### Calculated mean nearest-neighbour distance and surface energy of films with (10-11) faces that contain copper

The table gives mean nearest-neighbour distance and surface energy for 6 films with (10-11) faces that contain copper, calculated with PET-OMat-S in UPET 0.3.1.

```
crystal        crystal structure   film  mean nearest-neighbour distance (Å)  surface energy (J/m²)
Mn4Cu(10-11)                R-3m  6.4 Å                                2.357                  2.380
Ni2Cu3(10-11)               R-3m  4.3 Å                                2.401                  2.008
FeCu4(10-11)                R-3m  6.6 Å                                2.478                  1.762
Cu3Pd2(10-11)               R-3m  9.3 Å                                2.525                  1.531
Cu(10-11)                    hcp  9.8 Å                                2.527                  1.516
AlCu4(10-11)                R-3m  9.2 Å                                2.481                  1.264
```

Broadly, as the mean nearest-neighbour distance rises here, the surface energy falls. Not every pair follows the tendency. Cu3Pd2(10-11) has a larger mean nearest-neighbour distance than AlCu4(10-11) (2.525 Å and 2.481 Å), but its surface energy is higher (1.531 J/m² and 1.264 J/m²). FeCu4(10-11) (2.478 Å) and AlCu4(10-11) (2.481 Å) are close in mean nearest-neighbour distance, yet their surface energy values, 1.762 J/m² and 1.264 J/m², differ clearly.